I used CP2K with LDA to calculate the band gaps of the 12 crystals of space group R32 in this table. Structure relaxation was done earlier, with PBEsol. Unlike the other columns, the mean atomic mass follows directly from the formula.

| crystal | band gap (eV) | mean atomic mass (u) |
|---|---|---|
| LaSc3B4O12 | 4.307 | 25 |
| Sc3AlO6 | 4.116 | 26 |
| AlFeO3 | 0.846 | 26 |
| LaFe3B4O12 | 0.586 | 27 |
| LaNi3B4O12 | 0.000 | 28 |
| YAlO3 | 4.080 | 33 |
| AlGa3O6 | 3.223 | 33 |
| MgSnO3 | 2.160 | 38 |
| LaScO3 | 3.675 | 46 |
| ZnSnO3 | 0.977 | 46 |
| AlIn3O6 | 1.649 | 47 |
| ScBiO3 | 2.094 | 60 |

I get the largest band gap for LaSc3B4O12, at 4.307 eV, and the smallest band gap for LaNi3B4O12, at 0.000 eV. Set side by side, the mean atomic masses and band gaps of these crystals show no clear pattern. Mean band gap: 3.548 eV for the 4 crystals that contain scandium, 1.690 eV for the others.